# Sheets that contain selenium: minimum direct gap and effective hole mass

The table lists 7 sheets that contain selenium together with their minimum direct gap and effective hole mass, calculated with rev-vdW-DF2 in VASP 6.6.1. The structures used here are those obtained earlier by relaxation with PBE+D3(BJ).

```
crystal           form  minimum direct gap (eV)  hole mass (mₑ)
MoSeS     single layer                     1.68           0.627
W2SeS3    single layer                     1.82           0.444
ZrSeS         5 layers                     1.09           0.215
WMoTeSe3  single layer                     1.34           0.603
InSe          2 layers                     1.03           1.831
HfSe2         4 layers                     1.34           0.177
Sn4Se5S3  single layer                     0.90           0.338
```

Of all crystals listed, InSe has the largest effective hole mass (1.831 mₑ) and HfSe2 the smallest (0.177 mₑ). No systematic dependence of the minimum direct gap on the effective hole mass can be discerned among the crystals listed.